# Calculated density of states near the Fermi level, density and mean nearest-neighbour distance for crystals that contain gallium

The density of states near the Fermi level, density and mean nearest-neighbour distance of 12 crystals that contain gallium were computed at the r2SCAN+D4 level with VASP. The table below collects the results. The column for mean atomic mass was derived from the chemical formula, not calculated.

```
crystal        structure  DOS within 0.2 eV of the Fermi level (states/eV per atom)  density (g/cm³)  mean nearest-neighbour distance (Å)  mean atomic mass (u)
GaBi         zinc blende                                                        0.1              7.3                                 2.74                 139.4
Ga2Au       antifluorite                                                        0.3             10.0                                 2.63                 112.1
GaSbTe2Se            R3m                                                        0.1              6.2                                 2.84                 105.1
GaTe           rock salt                                                        0.4              6.6                                 2.91                  98.7
CsGaSeO             Pmm2                                                        0.1              4.9                                 2.29                  74.4
GaSe           rock salt                                                        0.4              6.1                                 2.72                  74.3
Ga2SbP              P3m1                                                        0.0              5.0                                 2.43                  73.0
AlGa4Sb3N2           R3m                                                        0.1              5.6                                 2.26                  69.9
AlGa4As3N2           R3m                                                        0.1              5.3                                 2.16                  55.9
GaS            rock salt                                                        0.4              4.8                                 2.60                  50.9
Ca3Ga              Fm-3m                                                        0.7              2.6                                 3.39                  47.5
GaB2PN2             P3m1                                                        0.1              4.4                                 1.72                  25.1
```

Of all entries, the density of Ga2Au was highest (10.0 g/cm³), and that of Ca3Ga was lowest (2.6 g/cm³). A higher density generally went together with a higher mean atomic mass. AlGa4Sb3N2 and CsGaSeO did not follow this tendency. AlGa4Sb3N2 had the higher density of the two (5.6 g/cm³ against 4.9 g/cm³), but its mean atomic mass of 69.9 u was lower than the 74.4 u of CsGaSeO. Although its atoms were heavier, CsGaSeO was the less dense of the two because they took up more room, with a volume per atom of 25.174 Å³ against 20.851 Å³ for AlGa4Sb3N2. For GaS 4.8 g/cm³, GaSe 6.1 g/cm³, GaTe 6.6 g/cm³, in which one element moved down its group, the density went up at every step.